Crystals of space group R3m: computed elastic constant C44, shear modulus, elastic constant C33 and bulk modulus

I calculated the elastic constant C44, shear modulus, elastic constant C33 and bulk modulus of 13 crystals of space group R3m with PET-OMAD-S in UPET. The results are in the table.

| crystal | C44 (GPa) | shear modulus (GPa) | C33 (GPa) | bulk modulus (GPa) |
|---|---|---|---|---|
| Si4Ge4SnC | 34.8 | 36 | 166.4 | 78 |
| Zn4CdSe4S | 22.0 | 25 | 115.8 | 61 |
| TiMoCN | 194.0 | 162 | 474.3 | 286 |
| Si7Sn3 | 25.6 | 31 | 126.8 | 67 |
| HfVCN | 180.3 | 167 | 466.2 | 267 |
| MgZnTe2 | 13.0 | 15 | 72.2 | 40 |
| Zn4CdS5 | 24.5 | 29 | 137.7 | 71 |
| Al2Ga2InSb5 | 22.0 | 25 | 92.7 | 48 |
| InCdAsS | 17.3 | 21 | 94.8 | 56 |
| Al2In2SbAs3 | 24.1 | 28 | 105.9 | 54 |
| Ge2SnN4 | 125.2 | 134 | 426.2 | 200 |
| Hf4SeS7 | 26.4 | 29 | 93.5 | 44 |
| HgCdTe2 | 8.7 | 10 | 60.8 | 39 |

On the whole, the elastic constant C33 is higher where the bulk modulus is higher. Not every pair follows the tendency. Al2Ga2InSb5 has a higher bulk modulus than Hf4SeS7 (48 GPa against 44 GPa), yet its elastic constant C33 of 92.7 GPa is lower than the 93.5 GPa of Hf4SeS7. The elastic constant C33 ranges from 60.8 GPa for HgCdTe2 to 474.3 GPa for TiMoCN.

Some of these crystals exist only on paper, and calculations like these do not tell whether all of them can be made.